Below are formation energy, minimum direct gap and volume per atom for 13 crystals of three elements. They come from calculations with PBE, carried out in GPAW. The mean atomic mass is fixed by the formula and is not an output of the calculations.

| crystal | structure | formation energy (eV/atom) | minimum direct gap (eV) | mean atomic mass (u) | volume per atom (Å³) |
|---|---|---|---|---|---|
| Y3ScO6 | R3 | -3.533 | 4.71 | 41 | 13.9 |
| SnSiO3 | cubic perovskite | -1.660 | 2.17 | 39 | 10.3 |
| Sr3HfF10 | Pmmm | -3.752 | 5.15 | 45 | 13.9 |
| YTaO4 | C2/c | -3.250 | 4.19 | 56 | 12.5 |
| CaCdF4 | Pmmn | -3.033 | 4.20 | 38 | 13.8 |
| Mg2ZnO3 | P-3m1 | -2.217 | 3.01 | 27 | 9.8 |
| Si5GeSn2 | Cmm2 | 0.111 | 0.25 | 56 | 24.3 |
| CsLiBr2 | P4/nmm | -1.764 | 4.43 | 75 | 34.7 |
| YAlO3 | R-3c | -3.264 | 5.09 | 33 | 10.4 |
| Rb2SnBr6 | Fm-3m | -1.321 | 1.31 | 85 | 36.9 |
| K6HgTe4 | P6_3mc | -0.926 | 1.36 | 86 | 41.6 |
| K5NaSe3 | P-62m | -0.938 | 1.19 | 51 | 37.3 |
| Mg5ZnO6 | C2/m | -2.452 | 3.51 | 24 | 9.7 |

In most pairs of crystals, the one with the larger volume per atom also has the higher mean atomic mass. The tendency does not hold for Y3ScO6 and YTaO4. Although Y3ScO6 has the larger volume per atom, 13.9 Å³ compared with 12.5 Å³, its mean atomic mass of 41 u is lower than the 56 u of YTaO4. The same kind of departure appears for K5NaSe3 and CsLiBr2. Here K5NaSe3 reaches a larger volume per atom, 37.3 Å³ as opposed to 34.7 Å³, and still its mean atomic mass is lower, at 51 u compared with 75 u for CsLiBr2. The densities are likely slightly too low, since PBE usually gives volumes slightly larger than measured.